# Elastic constant C12 and lattice parameter a of crystals of space group Pm-3m

Below are 9 crystals of space group Pm-3m with their elastic constant C12 and lattice parameter a. I computed every value in VASP 6.6.1 at the BEEF-vdW level.

```
crystal,C12 (GPa),a (Å)
Ti4C3N,116.00,4.31
Y3GaO,48.66,4.72
Hf3CdN4,121.20,4.60
Y3ScO,61.43,4.88
Hf3CuN4,137.63,4.50
Y3AlO,51.28,4.74
MgHf3N4,106.26,4.50
Y3InO,51.59,4.80
Ba3InO,23.67,5.55
```

The lattice parameter a and the elastic constant C12 tend to run against each other: where the lattice parameter a is larger, the elastic constant C12 is mostly lower. Compare Y3ScO with Y3GaO. With 4.88 Å against 4.72 Å, Y3ScO has a larger lattice parameter a, yet its elastic constant C12 of 61.43 GPa is higher than the 48.66 GPa of Y3GaO. The elastic constant C12 goes up and down along Y3AlO 51.28 GPa, Y3GaO 48.66 GPa, Y3InO 51.59 GPa, although only one element changes, down a group.